We calculated the distance to the site's neighbours, maximum gap near the Fermi level and substitution energy of 6 antimony-doped crystals that contain tellurium using HSE06 as implemented in the unnamed plane-wave code. The table below collects the values.

| crystal | crystal structure | defect | mean distance to neighbours (Å) | max. gap near the Fermi level (eV) | substitution energy (eV) |
|---|---|---|---|---|---|
| Sr5TeSe4 | I4/m | Sb-doped, cell of 40 atoms | 3.30 | 1.3 | 3.5 |
| MgZn6Te2Se5 | R3m | Sb-doped, cell of 42 atoms | 2.99 | 0.7 | 2.9 |
| MgCd2Hg2Te5 | I-4m2 | Sb-doped, cell of 30 atoms | 2.74 | 0.8 | 1.4 |
| In4CuAg3Te8 | P-4 | Sb-doped, cell of 32 atoms | 2.74 | 0.7 | 1.4 |
| HgZnTe2 | I-42d | Sb-doped, cell of 32 atoms | 2.69 | 0.8 | 1.6 |
| Ga2TeS2 | I4_1md | Sb-doped, cell of 40 atoms | 2.63 | 1.7 | 1.3 |

Among these crystals, Sb-doped Sr5TeSe4 had the highest substitution energy, at 3.5 eV, and Sb-doped Ga2TeS2 the lowest, at 1.3 eV. Broadly, the crystals with the larger distances to the site's neighbours were also those with the higher substitution energies. Not every pair followed this tendency. Sb-doped MgCd2Hg2Te5 had the larger distance to the site's neighbours (2.74 Å against 2.69 Å for Sb-doped HgZnTe2), yet its substitution energy was lower: 1.4 eV against 1.6 eV.